For 15 crystals of space group R3 that contain oxygen, the table gives the band gap, lattice parameter c, formation energy and volume per atom as calculated with vdW-DF-cx in SIESTA.

| crystal | band gap (eV) | c (Å) | formation energy (eV/atom) | volume per atom (Å³) |
|---|---|---|---|---|
| Li2BiSbO6 | 1.230 | 14.327 | -1.45 | 12.3 |
| Li2TiWO6 | 2.824 | 13.519 | -2.69 | 10.1 |
| Li2WSnO6 | 2.465 | 13.730 | -2.15 | 10.7 |
| ScAl2InO6 | 3.345 | 13.939 | -2.94 | 10.5 |
| TiGa3O6 | 0.000 | 13.618 | -2.20 | 10.3 |
| InCuSn2O6 | 0.000 | 14.511 | -1.44 | 12.7 |
| Al3GaO6 | 4.530 | 13.140 | -2.90 | 9.0 |
| TiAl3O6 | 0.000 | 13.240 | -3.08 | 9.2 |
| AlGaIn2O6 | 1.881 | 13.562 | -2.12 | 10.8 |
| ScGa2InO6 | 2.581 | 14.063 | -2.36 | 11.2 |
| Li2HfWO6 | 3.033 | 13.809 | -2.78 | 10.8 |
| TiIn3O6 | 0.000 | 14.261 | -2.02 | 12.6 |
| Li2TaSbO6 | 2.633 | 13.744 | -2.25 | 10.7 |
| ScAlGaInO6 | 2.996 | 13.988 | -2.64 | 10.8 |
| LaYScAlO6 | 4.322 | 13.601 | -3.63 | 12.4 |

Crystals with a larger lattice parameter c tend to have a larger volume per atom as well, though not without exception. ScAl2InO6 and LaYScAlO6 go against this tendency: ScAl2InO6 has the larger lattice parameter c of the two (13.939 Å against 13.601 Å), yet its volume per atom, 10.5 Å³, is smaller than that of LaYScAlO6, 12.4 Å³. The comparison of Li2WSnO6 with AlGaIn2O6 gives one more exception. The lattice parameter c is larger for Li2WSnO6 (13.730 Å) than for AlGaIn2O6 (13.562 Å), whereas Li2WSnO6's volume per atom of 10.7 Å³ is smaller than the 10.8 Å³ found for AlGaIn2O6. With 14.511 Å, InCuSn2O6 has the largest lattice parameter c of all, while the lattice parameter c of Al3GaO6, 13.140 Å, is the smallest in the table. Among the crystals, 6 contain indium. Their lattice parameters c average 14.054 Å, those of the others 13.636 Å. Similar lattice parameters c, 13.618 Å and 13.601 Å, go with clearly different volumes per atom in TiGa3O6 and LaYScAlO6: 10.3 Å³ and 12.4 Å³. Whether every one of these crystals can actually be made is not settled by such calculations. Some are known only on paper.